# Effective electron mass, formation energy and mean nearest-neighbour distance for a set of crystals that contain lithium

Each row holds one of 11 crystals that contain lithium, together with its effective electron mass, formation energy and mean nearest-neighbour distance. The values come from r2SCAN calculations run in GPAW.

| crystal | structure | electron mass (mₑ) | formation energy (eV/atom) | mean nearest-neighbour distance (Å) |
|---|---|---|---|---|
| Li2CN2 | I4/mmm | 0.727 | -0.7647 | 1.5643 |
| Li2PdH4 | I4/mmm | 0.356 | -0.3475 | 1.7982 |
| Li2GeN2 | I4/mmm | 0.434 | -0.1266 | 1.8554 |
| LiH | rock salt | 0.309 | -0.4582 | 2.0105 |
| LiAsSe2 | C2/m | 0.417 | -0.6214 | 2.4860 |
| CsLi3S2 | P-3m1 | 0.443 | -1.1694 | 2.5049 |
| LiSbS2 | P3m1 | 0.892 | -0.6816 | 2.5159 |
| Li4Se3S | P3m1 | 0.354 | -1.0179 | 2.5280 |
| LiInSe2 | P3m1 | 0.142 | -0.9656 | 2.5285 |
| Li2IBr | P4/mmm | 0.364 | -1.6390 | 2.8821 |
| K5LiSe3 | P-62m | 0.332 | -1.1821 | 2.9335 |

At the top end of the formation energy range stands Li2GeN2 with -0.1266 eV/atom. The bottom end is Li2IBr with -1.6390 eV/atom. Sorting by mean nearest-neighbour distance brings out a trend: the formation energy is mostly lower where the mean nearest-neighbour distance is larger, even if not in every case. Not every pair follows this. LiH has a larger mean nearest-neighbour distance than Li2CN2, 2.0105 Å against 1.5643 Å, yet its formation energy is higher: -0.4582 eV/atom against -0.7647 eV/atom.